We calculated mean nearest-neighbour distance, elastic constant C13 and elastic constant C33 for 14 crystals of space group P4/nmm. The method was PET-OMAD-S. The program was UPET. The results are listed below.

```
crystal  mean nearest-neighbour distance (Å)  C13 (GPa)  C33 (GPa)
ZrWN                                   2.216      108.3      187.1
NbAgSi2                                2.623       96.8      197.3
HfTaC2                                 2.228       94.9      613.4
HfTaSi                                 2.706       91.0      321.9
AlWN                                   2.315       90.4      264.4
HfAgSi2                                2.678       90.3      167.2
TaSiBi                                 2.728       89.2      155.9
ZrAg                                   2.874       86.9      155.3
TaAlN                                  2.327       71.2      201.8
AlAgSi                                 2.517       66.0      144.3
SrHBr                                  2.709       26.0       43.4
BaIF                                   2.965       25.7       29.3
NaZnAs                                 2.731       20.4       64.8
CsKS                                   3.198       15.0       30.5
```

- A larger mean nearest-neighbour distance tends to go with a lower elastic constant C33.
- Compare HfTaSi with ZrWN. The mean nearest-neighbour distance of HfTaSi, 2.706 Å, is larger than the 2.216 Å of ZrWN. The elastic constant C33 of HfTaSi, 321.9 GPa, is higher than the 187.1 GPa of ZrWN. This goes against the tendency.
- A further case runs against the tendency. For ZrAg, the mean nearest-neighbour distance is 2.874 Å, and for SrHBr it is 2.709 Å. The elastic constant C33 of ZrAg is higher, at 155.3 GPa compared to 43.4 GPa for SrHBr.
- HfTaSi and NaZnAs are close in mean nearest-neighbour distance (2.706 Å and 2.731 Å). They are far apart in elastic constant C33 (321.9 GPa and 64.8 GPa).
- The mean nearest-neighbour distance ranges from 2.216 Å for ZrWN to 3.198 Å for CsKS.